Point defects in crystals that contain aluminium: outward shift of the neighbours, defect formation energy, density of states near the Fermi level and maximum shift of a host atom

Calculations with PBEsol in GPAW were carried out for 14 point defects in crystals that contain aluminium. The table lists the resulting outward shift of the neighbours, defect formation energy, density of states near the Fermi level and maximum shift of a host atom.

```
crystal   crystal structure                                                       defect  mean outward shift of neighbours (Å)  defect formation energy (eV)  DOS within 0.4 eV of the Fermi level (states/eV per atom)  max. shift of a host atom (Å)
NbAl10Mo                R-3                                 Mo vacancy, cell of 47 atoms                                  0.02                         2.977                                                       0.27                          0.106
Al5Rh                  Amm2                                 Rh vacancy, cell of 35 atoms                                 -0.01                         2.700                                                       0.41                          0.206
YAl8Fe4              I4/mmm                  Al vacancy (14-fold site), cell of 25 atoms                                 -0.01                         2.557                                                       0.65                          0.198
TaNb2Al9               Immm                   Al vacancy (site 4 of 4), cell of 35 atoms                                 -0.03                         2.300                                                       0.31                          0.065
Al4CoIr              P4/mmm                                 Al vacancy, cell of 23 atoms                                 -0.06                         2.021                                                       0.39                          0.201
BaAl4                I4/mmm                   Al vacancy (4-fold site), cell of 24 atoms                                 -0.08                         0.965                                                       0.33                          0.134
Al3Cu                 P-3m1                                 Cu vacancy, cell of 35 atoms                                  0.00                         0.755                                                       0.35                          0.076
Al3Ag                  Cmmm        Al vacancy (next to 2 Ag and 10 Al), cell of 31 atoms                                 -0.05                         0.712                                                       0.37                          0.051
Al2GaAs3               C2/m                          As-on-Al antisite, cell of 30 atoms                                  0.04                         0.700                                                       0.42                          0.110
ZrVAl6               P4/mmm                           Al-on-V antisite, cell of 32 atoms                                  0.01                         0.683                                                       0.51                          0.048
Al2Cu                I4/mcm                          Al-on-Cu antisite, cell of 24 atoms                                  0.07                         0.378                                                       0.31                          0.091
NbAlSiC                 R3m                          Si-on-Al antisite, cell of 28 atoms                                 -0.07                         0.373                                                       0.28                          0.069
Al2Ga                  C2/m  Ga-on-Al antisite (next to 6 Al and 6 Ga), cell of 36 atoms                                  0.01                         0.036                                                       0.40                          0.017
Al5Cu                 P-3m1            Cu-on-Al antisite (site 3 of 3), cell of 24 atoms                                 -0.02                        -0.048                                                       0.40                          0.059
```

In most cases, the crystals with the larger maximum shift of a host atom also showed the higher defect formation energy. Against the tendency, the As-on-Al antisite in Al2GaAs3 shows a larger maximum shift of a host atom than the Al vacancy in TaNb2Al9 (0.110 Å vs. 0.065 Å), while its defect formation energy is lower (0.700 eV vs. 2.300 eV). Of all entries, the Rh vacancy in Al5Rh had the largest maximum shift of a host atom (0.206 Å) and the Ga-on-Al antisite in Al2Ga the smallest (0.017 Å).

The energies listed were for neutral defects, referenced to the pure elements as the source and sink of atoms.